## The volume per atom and band gap of selected crystals of space group P2_1/c that contain bismuth, as calculated

What follows is a table of volume per atom and band gap for 8 crystals of space group P2_1/c that contain bismuth, computed with VASP at the r2SCAN level. No calculation is needed for the mean atomic mass, which is obtained from the composition given by the formula.

| crystal | volume per atom (Å³) | band gap (eV) | mean atomic mass (u) |
|---|---|---|---|
| Ca2TaBiO6 | 14.0 | 0.28 | 56.6 |
| CaBiO3 | 14.5 | 0.97 | 59.4 |
| Sr2TaBiO6 | 14.9 | 0.00 | 66.1 |
| SrBiO3 | 15.6 | 0.68 | 68.9 |
| Ba2TaBiO6 | 15.7 | 0.00 | 76.1 |
| BaBiO3 | 16.6 | 0.28 | 78.9 |
| RhBi2 | 24.8 | 0.00 | 173.6 |
| IrBi2 | 25.1 | 0.00 | 203.4 |

Ranking the crystals by volume per atom gives exactly the same order as ranking them by mean atomic mass, with no exceptions.